We calculated the densities of states near the Fermi level of 9 crystals of space group I4/mmm with r2SCAN, using VASP, and the results are collected in the table. The crystal structures were relaxed beforehand with PBEsol. Unlike the other columns, the mean atomic mass needs no calculation beyond the chemical formula.

```
crystal   DOS within 0.2 eV of the Fermi level (states/eV per atom)  mean atomic mass (u)
La2Sb                                                          1.19                 133.2
Ti3Ga                                                          0.80                  53.3
TaAl2                                                          0.62                  78.3
CoCu8                                                          0.33                  63.0
SrCu2Si2                                                       0.30                  54.2
Zr2Hf3N5                                                       0.30                  78.8
ZrAl3                                                          0.25                  43.0
SrAl4                                                          0.23                  39.1
ScCu2Si2                                                       0.21                  45.6
```

The density of states near the Fermi level spans from 0.21 states/eV per atom for ScCu2Si2 up to 1.19 states/eV per atom for La2Sb. As a rule, though not a strict one, the crystals with a higher mean atomic mass are also those with a higher density of states near the Fermi level. The tendency does not always hold. For Zr2Hf3N5 the mean atomic mass is 78.8 u, for Ti3Ga it is 53.3 u. The density of states near the Fermi level of Zr2Hf3N5 is 0.30 states/eV per atom, which is lower than the 0.80 states/eV per atom of Ti3Ga.